Debye temperature, effective electron mass and shear modulus of crystals that contain phosphorus

For 12 crystals that contain phosphorus, Debye temperature, effective electron mass and shear modulus were computed at the PBEsol level with VASP 6.6.1, as listed below.

| crystal | elastic Debye temperature (K) | electron mass (mₑ) | shear modulus (GPa) |
|---|---|---|---|
| B2PN (Cm) | 1258.24 | 0.456 | 199.19 |
| B4P3N (P-43m) | 1167.74 | 0.435 | 184.78 |
| Al3BAsP3 (Pmm2) | 525.28 | 0.395 | 51.11 |
| ZnSiP2 (I-42d) | 499.54 | 0.340 | 55.48 |
| BPS3O (P1) | 479.07 | 0.589 | 35.52 |
| Al2GaAs2P (P3m1) | 395.09 | 0.331 | 42.84 |
| Al5Sb2As2P (Cm) | 349.63 | 0.332 | 35.48 |
| GaInP2 (R3m) | 348.40 | 0.080 | 39.96 |
| Ga2In3AsP4 (Imm2) | 321.05 | 0.052 | 37.01 |
| GaIn2AsP2 (Imm2) | 306.51 | 0.039 | 35.57 |
| Mg2Ge2SbAs2P (C2) | 272.16 | 0.088 | 23.40 |
| K4AgAuP2 (C2/m) | 196.05 | 0.290 | 12.58 |

The effective electron mass ranges from 0.039 mₑ for GaIn2AsP2 to 0.589 mₑ for BPS3O. The Debye temperature and the effective electron mass tend to increase together across the table. The trend breaks for Ga2In3AsP4 and K4AgAuP2. Although the Debye temperature of Ga2In3AsP4 is higher, at 321.05 K against 196.05 K, its effective electron mass of 0.052 mₑ is smaller than the 0.290 mₑ of K4AgAuP2. Al5Sb2As2P: Debye temperature 349.63 K, effective electron mass 0.332 mₑ. GaInP2: Debye temperature 348.40 K, effective electron mass 0.080 mₑ. Close in Debye temperature, far apart in effective electron mass.

Calculations of this kind do not show whether all of these crystals can be made. Some of them exist only on paper.